## Volume per atom and density of crystals that contain beryllium

The table below lists the volume per atom and density of 9 crystals that contain beryllium, which I calculated with PBE in VASP 6.6.1. Mean atomic mass is fixed by the formula, so it is not a result of these calculations.

```
crystal             volume per atom (Å³)  density (g/cm³)  mean atomic mass (u)
Be2H3 (Fd-3m)                       5.63             1.24                     4
Y4Be (Im-3m)                       29.52             4.10                    73
BeBr3 (I4/mmm)                     28.58             3.61                    62
BeTe (CsCl type)                   18.68             6.07                    68
BeCdO2 (P6_3/mmc)                  10.81             5.89                    38
CaBeCdP2 (P4/mmm)                  19.34             3.84                    45
Be3Se2O (P-3m1)                    17.31             3.21                    33
LiBe (NiAs type)                   10.31             1.28                     8
LuBe3 (Cu3Au type)                 14.11             5.94                    51
```

Volume per atom and mean atomic mass broadly move together. Most crystals with a larger volume per atom also have a higher mean atomic mass. I find that BeBr3 and BeTe break the tendency. BeBr3 has the larger volume per atom (28.58 Å³ to 18.68 Å³), while its mean atomic mass, 62 u, is lower than that of BeTe, 68 u. Y4Be has the largest volume per atom in the table, at 29.52 Å³, and Be2H3 the smallest volume per atom, at 5.63 Å³.